For 11 crystals that contain sulfur, we calculated density and volume per atom with SevenNet-0+D3(BJ), using SevenNet. The results are given in the following table. Note on the table: the mean atomic mass follows from the formula and is not an output of the calculations.

| crystal | structure | density (g/cm³) | mean atomic mass (u) | volume per atom (Å³) |
|---|---|---|---|---|
| MgS | P6_3mc | 2.11 | 28.2 | 22.223 |
| TiS3 | P2_1/m | 3.42 | 36.0 | 17.473 |
| Ag2SO4 | Fddd | 5.36 | 44.5 | 13.788 |
| CuBSeS | I2_12_12_1 | 5.11 | 46.3 | 15.075 |
| Zn2SeS | P-4m2 | 4.77 | 60.4 | 21.058 |
| SnS2 | Pa-3 | 4.74 | 60.9 | 21.336 |
| InAgS2 | Ama2 | 4.88 | 71.7 | 24.416 |
| La4S5O | Cm | 4.86 | 73.2 | 25.007 |
| W3MoS8 | Imm2 | 7.24 | 75.3 | 17.270 |
| Zn2HgSeS2 | Imm2 | 5.85 | 79.1 | 22.460 |
| W2Mo2Se3S5 | Cm | 7.29 | 79.7 | 18.159 |

The mean atomic mass and the density tend to rise together: a higher mean atomic mass usually comes with a higher density. Against this trend, SnS2 has a higher mean atomic mass than Ag2SO4 (60.9 u versus 44.5 u), and still the density of SnS2 is lower: 4.74 g/cm³ against 5.36 g/cm³.

The lower density of SnS2 comes entirely from the room its atoms occupy. Its volume per atom is 21.336 Å³, whereas that of Ag2SO4 is 13.788 Å³, and this more than offsets the heavier atoms of SnS2, because density is mean atomic mass divided by volume per atom. At the upper end of the density column stands W2Mo2Se3S5 with 7.29 g/cm³. At the lower end stands MgS with 2.11 g/cm³.